## The defect formation energy and density of states near the Fermi level of point defects in crystals that contain titanium

Below you will find 10 point defects in crystals that contain titanium. Their defect formation energy and density of states near the Fermi level were calculated with PBEsol, and VASP 6.6.1 was the program used.

| crystal | crystal structure | defect | defect formation energy (eV) | DOS within 0.4 eV of the Fermi level (states/eV per atom) |
|---|---|---|---|---|
| ZrTiPd2Si4 | Pm | Zr-on-Pd antisite (7-fold site), cell of 32 atoms | −0.568 | 0.501 |
| Ti5Sn3 | P6_3/mcm | Ti vacancy (15-fold site), cell of 31 atoms | 1.294 | 0.922 |
| Sr2TiNbO6 | P4/mmm | C interstitial, cell of 31 atoms | 4.337 | 0.155 |
| TiNbH4 | R-3m | H vacancy (4-fold site), cell of 23 atoms | 0.727 | 0.420 |
| TiPd2WSi4 | P4/mmm | Pd-on-W antisite, cell of 32 atoms | −0.285 | 0.491 |
| Ti4CN3 | Pm-3m | Ti vacancy (next to 2 C and 4 N), cell of 31 atoms | 5.245 | 0.321 |
| TiTaAl3Co3 | P-4m2 | Ti-on-Ta antisite, cell of 32 atoms | −0.758 | 1.025 |
| TiAl4Ni | Amm2 | C interstitial, cell of 37 atoms | 0.504 | 0.466 |
| ZrTiSi4 | Amm2 | Zr interstitial, cell of 31 atoms | 5.212 | 0.416 |
| Ti2TaNbB8 | Pmmm | H interstitial, cell of 25 atoms | 1.662 | 0.259 |

One trend stands out: when the defect formation energy is higher, the density of states near the Fermi level is in most cases lower. Looking closely, the Ti vacancy in Ti5Sn3 and the Pd-on-W antisite in TiPd2WSi4 do not fit the pattern. The defect formation energy is 1.294 eV for the Ti vacancy in Ti5Sn3 and −0.285 eV for the Pd-on-W antisite in TiPd2WSi4, while the density of states near the Fermi level is 0.922 states/eV per atom for the Ti vacancy in Ti5Sn3 and 0.491 states/eV per atom for the Pd-on-W antisite in TiPd2WSi4, so the density of states near the Fermi level of the Ti vacancy in Ti5Sn3 is higher. A quick scan shows that the defect formation energy ranges from −0.758 eV for the Ti-on-Ta antisite in TiTaAl3Co3 up to 5.245 eV for the Ti vacancy in Ti4CN3.